Minimum direct gap and surface energy for films that contain zirconium

For 9 films that contain zirconium I ran PBE calculations in GPAW 26.7.0. The table shows the resulting minimum direct gap and surface energy.

| crystal | crystal structure | film | minimum direct gap (eV) | surface energy (J/m²) |
|---|---|---|---|---|
| ZrTiO4(001) | P2_1 | 10.3 Å | 2.7 | 2.099 |
| ZrHfO4(100) | Pmmn | 5.4 Å | 2.6 | 1.657 |
| ZrCoBi(110) | half-Heusler | 4.4 Å | 0.4 | 1.314 |
| ZrSO(001) | P2_13 | 11.5 Å | 2.0 | 1.310 |
| ZrO2(110) | I4_1/amd | 5.7 Å | 3.9 | 1.290 |
| ZrSiC2(11-20) | R3m | 9.9 Å | 0.9 | 1.175 |
| ZrGeO4(001) | I4_1/a | 5.3 Å | 3.5 | 0.819 |
| ZrHfSe4(010) | P2_1/m | 7.9 Å | 0.8 | 0.617 |
| ZrSiO4(100) | I-4m2 | 3.8 Å | 4.0 | 0.597 |

I can't see any clear relation between the minimum direct gap and the surface energy in this table. The surface energy ranges from 0.597 J/m² for ZrSiO4(100) up to 2.099 J/m² for ZrTiO4(001).